The table below lists elastic constant C44 and mean nearest-neighbour distance for 16 crystals of space group I4_1/amd. All values were calculated with PET-OMat-S in UPET 0.3.1.

```
crystal,C44 (GPa),mean nearest-neighbour distance (Å)
SrAg2S2,11.90,2.51
ScCd2,24.29,3.08
ScZn2,32.53,2.75
TiSiS4,47.80,2.20
Si2Sn,50.12,2.48
HfNiN2,54.33,2.17
HfCuN2,63.60,2.13
Si2Ge,67.55,2.39
HfCdN2,92.54,2.22
HfZnN2,102.96,2.19
Co3Ni2Pt,135.28,2.50
TaVC2,155.12,2.15
MoB,169.16,2.10
TiB,172.48,2.10
WB,181.48,2.11
MnB,183.15,1.99
```

The mean nearest-neighbour distance ranges from 1.99 Å for MnB to 3.08 Å for ScCd2. Mean nearest-neighbour distance and elastic constant C44 mostly move in opposite directions. Where the mean nearest-neighbour distance is larger, the elastic constant C44 is usually lower. Compare Co3Ni2Pt with HfNiN2. Co3Ni2Pt has the larger mean nearest-neighbour distance of the two, 2.50 Å against 2.17 Å. Its elastic constant C44 is still higher, 135.28 GPa against 54.33 GPa.